A table of crystals that contain phosphorus: minimum optical phonon frequency, volume per atom, band gap and maximum zone-centre phonon frequency without LO shift

Using PBEsol in VASP 6.6.1, we calculated the minimum optical phonon frequency, volume per atom, band gap and maximum zone-centre phonon frequency without LO shift of 10 crystals that contain phosphorus, and the results are collected in the table below.

| crystal | structure | min. optical phonon at Γ (cm⁻¹) | volume per atom (Å³) | band gap (eV) | max. phonon at Γ, no LO shift (cm⁻¹) |
|---|---|---|---|---|---|
| Ba6SbPN2 | P4/mmm | -177.03 | 31.8 | 0.00 | 353 |
| Ga5SbAsP3 | R3m | 39.59 | 22.2 | 0.00 | 358 |
| Ga3In2P5 | R3m | 42.94 | 22.2 | 0.78 | 373 |
| YInP2 | P4/mmm | 31.30 | 21.7 | 0.00 | 283 |
| Al5GaP6 | P-4m2 | 77.08 | 20.4 | 1.44 | 478 |
| Mg3PCl3 | Pm-3m | 87.49 | 19.9 | 2.28 | 337 |
| Li2ZnCdP2 | R3m | 77.86 | 16.8 | 0.98 | 392 |
| NbRuP | half-Heusler | 248.45 | 16.1 | 0.17 | 286 |
| TaNbP2 | P4/mmm | -125.57 | 15.8 | 0.00 | 358 |
| CrP2 | P6/mmm | -189.29 | 12.5 | 0.00 | 261 |

A higher minimum optical phonon frequency tends to go with a larger band gap in this table. The trend is not without exceptions. The minimum optical phonon frequency of NbRuP is higher than that of Al5GaP6, 248.45 cm⁻¹ compared with 77.08 cm⁻¹, but the band gap of NbRuP is smaller: 0.17 eV against 1.44 eV. Where the table gives a negative phonon frequency, it is really reporting an imaginary one. The structure in this form is therefore not stable.